Here you will find 11 crystals that contain platinum, each with its shear modulus, longitudinal speed of sound and Poisson's ratio. None of these values are measured. They come from MACE-MPA-0 calculations run in MACE.

| crystal | shear modulus (GPa) | longitudinal speed of sound (km/s) | Poisson's ratio |
|---|---|---|---|
| Sr3CaPtO6 (R-3c) | 51.04 | 5.240 | 0.2800 |
| PdPt3Sb8 (R-3) | 42.46 | 3.848 | 0.2934 |
| Fe2CoPt (Cmmm) | 81.95 | 5.211 | 0.3260 |
| TaPt2Mo (Pmm2) | 97.05 | 4.678 | 0.3307 |
| PtIr9 (P-6m2) | 135.38 | 4.986 | 0.3351 |
| PtIrSi (half-Heusler) | 85.75 | 4.795 | 0.3360 |
| HfPtSi (half-Heusler) | 62.92 | 4.792 | 0.3492 |
| FeCo2Pt2 (I4/mmm) | 65.18 | 4.579 | 0.3595 |
| NiPtSi (half-Heusler) | 50.81 | 4.671 | 0.3665 |
| PdPt5Sn8 (P2/m) | 27.58 | 3.497 | 0.3713 |
| ThPt (Cmcm) | 21.60 | 3.157 | 0.4116 |

The longitudinal speed of sound ranges from 3.157 km/s for ThPt to 5.240 km/s for Sr3CaPtO6. As a rule, the longitudinal speed of sound is lower where the Poisson's ratio is higher. This is a tendency, not a strict law. Compare PtIrSi with PdPt3Sb8. Although PtIrSi has the higher Poisson's ratio (0.3360, against 0.2934), its longitudinal speed of sound of 4.795 km/s is higher than the 3.848 km/s of PdPt3Sb8. With Poisson's ratios of 0.3665 and 0.3713, NiPtSi and PdPt5Sn8 are nearly alike in this respect. Their longitudinal speeds of sound, however, are 4.671 km/s and 3.497 km/s.